### Results for crystals of the WC type that contain cobalt, mean nearest-neighbour distance, lattice parameter c and density

Below are 13 crystals of the WC type that contain cobalt with their mean nearest-neighbour distance, lattice parameter c and density. The values were calculated with PBEsol, using VASP.

| crystal | mean nearest-neighbour distance (Å) | c (Å) | density (g/cm³) |
|---|---|---|---|
| CoAg | 2.6649 | 4.48 | 10.063 |
| NbCo | 2.6336 | 4.19 | 9.105 |
| TaCo | 2.6166 | 4.10 | 14.107 |
| CoPt | 2.6099 | 4.20 | 16.145 |
| CoW | 2.5978 | 4.16 | 15.424 |
| CoPd | 2.5934 | 4.19 | 10.767 |
| CoMo | 2.5855 | 4.16 | 10.075 |
| CoRh | 2.5611 | 4.13 | 10.948 |
| CoIr | 2.5605 | 4.11 | 16.719 |
| CoOs | 2.5336 | 4.05 | 16.966 |
| ZnCo | 2.5268 | 4.10 | 8.884 |
| AlCo | 2.4420 | 3.76 | 5.999 |
| FeCo | 2.3859 | 3.87 | 9.707 |

The lattice parameter c is largest for CoAg (4.48 Å) and smallest for AlCo (3.76 Å). In most cases, the crystal with the larger mean nearest-neighbour distance also has the larger lattice parameter c. Compare TaCo with CoMo: mean nearest-neighbour distance 2.6166 Å against 2.5855 Å, lattice parameter c 4.10 Å against 4.16 Å. The mean nearest-neighbour distance of TaCo is larger, and still its lattice parameter c is smaller.